**Volume per atom, longitudinal speed of sound, shear modulus and transverse speed of sound across crystals that contain palladium**

Using UPET 0.3.1 and PET-OMAD-S, the volume per atom, longitudinal speed of sound, shear modulus and transverse speed of sound were calculated for 12 crystals that contain palladium, as listed in the table below.

```
crystal,structure,volume per atom (Å³),longitudinal speed of sound (km/s),shear modulus (GPa),transverse speed of sound (km/s)
Be2Pd3,I4/mmm,11.7,5.407,77.3,2.839
Pd3Ru,Cu3Au type,14.2,5.379,99.3,2.841
NbPd3,I4/mmm,15.0,5.343,88.2,2.778
Pd2Pt2SiGe3,I4mm,15.3,4.262,42.1,1.911
HgPd5,P3m1,15.4,4.067,33.3,1.591
Hf3Pd5,P4/mmm,16.8,4.125,48.0,1.910
InAu2Pd,P3m1,17.6,3.299,24.7,1.303
InPd2Bi,Pmn2_1,19.4,3.538,28.6,1.579
Mg4Ag3PdSb4,P-43m,22.0,3.840,20.7,1.800
MgPdBi,half-Heusler,22.0,3.554,24.5,1.695
CsK3Pd2Cl8,Fmmm,30.5,2.785,7.4,1.597
Cs3KPd2Cl8,Fmmm,34.2,2.552,7.1,1.476
```

A higher transverse speed of sound tends to come with a higher longitudinal speed of sound in this table. MgPdBi and HgPd5 go against this: MgPdBi has a transverse speed of sound of 1.695 km/s and HgPd5 one of 1.591 km/s, but the longitudinal speed of sound is 3.554 km/s for MgPdBi and 4.067 km/s for HgPd5, so that of MgPdBi is lower. Pd3Ru has the highest transverse speed of sound in the table, at 2.841 km/s, and InAu2Pd the lowest, at 1.303 km/s. Take HgPd5 and CsK3Pd2Cl8: their transverse speed of sound hardly differs (1.591 km/s versus 1.597 km/s), yet their longitudinal speed of sound is 4.067 km/s and 2.785 km/s.